# Point defects in crystals that contain titanium: calculated change in volume per atom and distance to the site's neighbours

For 9 point defects in crystals that contain titanium, the change in volume per atom and distance to the site's neighbours were computed with PET-OMat-S. The program used was UPET 0.3.1. The table summarises the results.

```json
[
  {"crystal": "TiCo", "crystal structure": "CsCl type", "defect": "Zn-doped, cell of 32 atoms", "change in volume (%)": -0.8, "mean distance to neighbours (Å)": 2.623},
  {"crystal": "Zr2TiPtSi4", "crystal structure": "Pm", "defect": "25% Zn", "change in volume (%)": 0.4, "mean distance to neighbours (Å)": 2.680},
  {"crystal": "Ti2Pd", "crystal structure": "I4/mmm", "defect": "Au-doped, cell of 27 atoms", "change in volume (%)": 0.7, "mean distance to neighbours (Å)": 2.778},
  {"crystal": "ZrHf2TiO8", "crystal structure": "P-4m2", "defect": "N-doped, cell of 24 atoms", "change in volume (%)": 0.5, "mean distance to neighbours (Å)": 2.002},
  {"crystal": "HfTi3O8", "crystal structure": "P2/m", "defect": "V-doped, cell of 24 atoms", "change in volume (%)": 0.2, "mean distance to neighbours (Å)": 1.985},
  {"crystal": "Ti3Au", "crystal structure": "Pm-3n", "defect": "12.5% Ni", "change in volume (%)": -1.2, "mean distance to neighbours (Å)": 2.798},
  {"crystal": "TiMoP2", "crystal structure": "Imm2", "defect": "Cl-doped, cell of 36 atoms", "change in volume (%)": 0.3, "mean distance to neighbours (Å)": 2.536},
  {"crystal": "TiSi4C5", "crystal structure": "R3m", "defect": "6.67% N", "change in volume (%)": -0.9, "mean distance to neighbours (Å)": 1.955},
  {"crystal": "MgTiGeO5", "crystal structure": "Amm2", "defect": "Au-doped, cell of 48 atoms", "change in volume (%)": 2.0, "mean distance to neighbours (Å)": 2.320}
]
```

Among these crystals, the distance to the site's neighbours is largest for Ti3Au with 12.5% Ni and smallest for TiSi4C5 with 6.67% N, with values of 2.798 Å and 1.955 Å respectively. In this table, distance to the site's neighbours and change in volume per atom show no clear relation to each other.

The 3 crystals that contain oxygen have a mean distance to the site's neighbours of 2.102 Å, while the others have a mean of 2.562 Å. The crystals Au-doped Ti2Pd and Ti3Au with 12.5% Ni agree closely in distance to the site's neighbours (2.778 Å against 2.798 Å) but differ markedly in change in volume per atom (0.7 % against -1.2 %).